Listed below are 10 point defects in crystals that contain silicon with their gap between filled and empty levels and maximum atomic spin moment, all calculated with PBE using CP2K.

| crystal | crystal structure | defect | gap between filled and empty levels (eV) | max. spin moment of an atom (μB) |
|---|---|---|---|---|
| Si5Sn | P2/m | O interstitial, cell of 25 atoms | 0.000 | 0.00 |
| Si3Ge5 | P3m1 | Ge vacancy (site 2 of 5), cell of 31 atoms | 0.000 | 0.00 |
| TiSiO4 | F-43m | 25% Al | 0.000 | 0.10 |
| Si3GeO8 | P2/m | Bi-doped, cell of 48 atoms | 0.296 | 0.36 |
| Si2GeN4 | Pm | S-doped, cell of 28 atoms | 0.219 | 0.36 |
| TiSi2O6 | C222 | 25% Sb | 0.312 | 0.41 |
| Si3N4 | P6_3/m | C-doped, cell of 28 atoms | 0.634 | 0.75 |
| HfSi2SnO8 | Cmm2 | N-doped, cell of 24 atoms | 1.263 | 0.90 |
| SiO2 | P4_12_12 | Si vacancy, cell of 23 atoms | 0.753 | 0.94 |
| Si3SnO8 | C2/m | 4.17% N | 1.477 | 0.95 |

Most crystals with a larger maximum atomic spin moment also show a larger gap between filled and empty levels. Compared with N-doped HfSi2SnO8, the Si vacancy in SiO2 goes against the tendency. Its maximum atomic spin moment is larger (0.94 μB against 0.90 μB), but its gap between filled and empty levels is smaller (0.753 eV against 1.263 eV). Crystals that contain tin, 3 in number, have a mean gap between filled and empty levels of 0.913 eV, while the rest average 0.316 eV. With a maximum atomic spin moment of 0.94 μB, the Si vacancy in SiO2 is close to Si3SnO8 with 4.17% N at 0.95 μB. The gap between filled and empty levels of the Si vacancy in SiO2, 0.753 eV, differs clearly from the 1.477 eV of Si3SnO8 with 4.17% N.